Using tblite 0.8.0 with GFN1-xTB, the effective electron mass, density and volume per atom were calculated for 9 crystals that contain silicon. The table shows the results.

```json
[
  {"crystal": "ZrSi5C6", "structure": "R3", "electron mass (mₑ)": 4.013, "density (g/cm³)": 3.499, "volume per atom (Å³)": 12.013},
  {"crystal": "ZrSi4C5", "structure": "Imm2", "electron mass (mₑ)": 1.203, "density (g/cm³)": 3.599, "volume per atom (Å³)": 12.163},
  {"crystal": "ZrSi3C4", "structure": "P3m1", "electron mass (mₑ)": 3.223, "density (g/cm³)": 3.672, "volume per atom (Å³)": 12.634},
  {"crystal": "Si3N4", "structure": "Fd-3m", "electron mass (mₑ)": 1.053, "density (g/cm³)": 3.691, "volume per atom (Å³)": 9.016},
  {"crystal": "Si2GeN4", "structure": "P2_1/m", "electron mass (mₑ)": 0.983, "density (g/cm³)": 3.705, "volume per atom (Å³)": 11.834},
  {"crystal": "Si7SnC8", "structure": "R3m", "electron mass (mₑ)": 0.722, "density (g/cm³)": 3.710, "volume per atom (Å³)": 11.508},
  {"crystal": "Si2GeN4", "structure": "Pm", "electron mass (mₑ)": 0.882, "density (g/cm³)": 3.717, "volume per atom (Å³)": 11.796},
  {"crystal": "SiSnC8", "structure": "P1", "electron mass (mₑ)": 0.983, "density (g/cm³)": 5.110, "volume per atom (Å³)": 7.892},
  {"crystal": "Si4PbC5", "structure": "P3m1", "electron mass (mₑ)": 0.848, "density (g/cm³)": 5.116, "volume per atom (Å³)": 12.320}
]
```

On the whole, the effective electron mass is smaller where the density is higher. Against this tendency, SiSnC8 has a higher density than Si7SnC8 (5.110 g/cm³ against 3.710 g/cm³) and still a larger effective electron mass (0.983 mₑ against 0.722 mₑ). Averaged over the 3 crystals that contain zirconium, the effective electron mass is 2.813 mₑ, compared with 0.912 mₑ for the rest.